# Calculated distance to the site's neighbours and density of states near the Fermi level of point defects in crystals that contain nickel

Listed: distance to the site's neighbours and density of states near the Fermi level of 6 point defects in crystals that contain nickel, computed with LDA in CP2K 2026.2.

```
crystal      crystal structure                                             defect  mean distance to neighbours (Å)  DOS within 0.4 eV of the Fermi level (states/eV per atom)
Al2CoNi4Si3               Amm2                                           12.5% Ag                           2.6513                                                      0.381
TiCoNiSi6                 P3m1                                           16.7% Ga                           2.5590                                                      0.348
Ni2SiGe                 P2_1/m                                             25% Co                           2.4744                                                      0.300
NiSi                      Pnma  6.25% Ga, −0.5% biaxial strain in the (001) plane                           2.4501                                                      0.261
NiSi2                 fluorite                                             25% Cu                           2.3722                                                      0.319
Co3NiSi8                 Pm-3m                                           12.5% As                           2.3393                                                      0.248
```

Al2CoNi4Si3 with 12.5% Ag has the highest density of states near the Fermi level in the table, at 0.381 states/eV per atom. Co3NiSi8 with 12.5% As has the lowest, at 0.248 states/eV per atom. A larger distance to the site's neighbours mostly goes with a higher density of states near the Fermi level here. Against this trend, the density of states near the Fermi level of Ni2SiGe with 25% Co (0.300 states/eV per atom) is lower than that of NiSi2 with 25% Cu (0.319 states/eV per atom), even though the distance to the site's neighbours of Ni2SiGe with 25% Co (2.4744 Å) is larger than that of NiSi2 with 25% Cu (2.3722 Å).